Crystals that contain iron compared by net spin moments per atom

We calculate the net spin moments per atom of 8 crystals that contain iron with PBE in CP2K and collect the values in the table below. A relaxation with PBE+D3(BJ) provides the crystal structures used here. The formula alone fixes the mean atomic mass, so it is not a calculated result.

| crystal | structure | mean atomic mass (u) | net moment per atom (μB) |
|---|---|---|---|
| TaFeS4 | P3m1 | 60.84 | 0.000 |
| Sr3Fe2Cl2O5 | I4/mmm | 43.79 | 0.689 |
| Sr3Fe2Br2O5 | I4/mmm | 51.20 | 0.692 |
| Sr3Fe2I2O5 | I4/mmm | 59.03 | 0.699 |
| NbFeS4 | P-6m2 | 46.17 | 0.000 |
| TaFeP2Cl2 | P-6m2 | 61.61 | 0.095 |
| NbFeS4 | P3m1 | 46.17 | 0.000 |
| FeRuTeC | Pmn2_1 | 74.13 | 0.406 |

Sr3Fe2Cl2O5 0.689 μB, Sr3Fe2Br2O5 0.692 μB, Sr3Fe2I2O5 0.699 μB: each step moves one element down its group, and each step raises the net spin moment per atom. The table reveals no clear link between the net spin moment per atom and the mean atomic mass. Compare Sr3Fe2Cl2O5 and Sr3Fe2I2O5: similar net spin moments per atom (0.689 μB, 0.699 μB), clearly different mean atomic masses (43.79 u, 59.03 u).